# Maximum gap near the Fermi level and outward shift of the neighbours for a set of barium vacancies

This table gathers calculated values of maximum gap near the Fermi level and outward shift of the neighbours for 6 barium vacancies. The calculations used PBE and were run in GPAW 26.7.0.

\begin{tabular}{lrrrr}
\hline
crystal & crystal structure & defect & max. gap near the Fermi level (eV) & mean outward shift of neighbours (Å) \\
\hline
BaClF & P4/nmm & Ba vacancy, cell of 23 atoms & 6.0 & 0.259 \\
BaO & rock salt & Ba vacancy, cell of 31 atoms & 2.5 & 0.256 \\
BaCl2 & Pnma & Ba vacancy, cell of 23 atoms & 4.6 & 0.110 \\
BaTe & rock salt & Ba vacancy, cell of 31 atoms & 1.7 & 0.097 \\
BaAg2SnSe4 & I222 & Ba vacancy, cell of 31 atoms & 0.3 & 0.068 \\
BaS2 & C2/c & Ba vacancy, cell of 23 atoms & 1.4 & 0.052 \\
\hline
\end{tabular}

As a general tendency, the maximum gap near the Fermi level is larger in crystals whose outward shift of the neighbours is larger. Compare the Ba vacancy in BaO and the Ba vacancy in BaCl2: the outward shift of the neighbours is larger for the Ba vacancy in BaO (0.256 Å against 0.110 Å), while the maximum gap near the Fermi level of the Ba vacancy in BaO is smaller (2.5 eV against 4.6 eV). The Ba vacancy in BaClF and the Ba vacancy in BaO have nearly the same outward shift of the neighbours (0.259 Å and 0.256 Å) but clearly different maximum gaps near the Fermi level (6.0 eV and 2.5 eV). In this set, the outward shift of the neighbours spans 0.052 Å (the Ba vacancy in BaS2) to 0.259 Å (the Ba vacancy in BaClF).